### A comparison of formation energy and lattice parameter b in crystals of space group P1 that contain oxygen

The table below lists the formation energy and lattice parameter b of 7 crystals of space group P1 that contain oxygen, calculated with LDA in SIESTA.

```
crystal     formation energy (eV/atom)   b (Å)
V2SbAsO8                        −2.173  5.1169
Al3GaPb2O8                      −2.541  5.2082
AlGa3Pb2O8                      −2.111  5.2681
Ta2SbAsO8                       −2.483  5.3490
NbWMo2O8                        −2.457  5.6596
SnPb2O4                         −1.446  5.7804
AlGa6InO12                      −2.256  6.2476
```

The formation energy ranges from −2.541 eV/atom for Al3GaPb2O8 to −1.446 eV/atom for SnPb2O4. For the crystals listed, lattice parameter b and formation energy appear to be unrelated, at least in any clear way.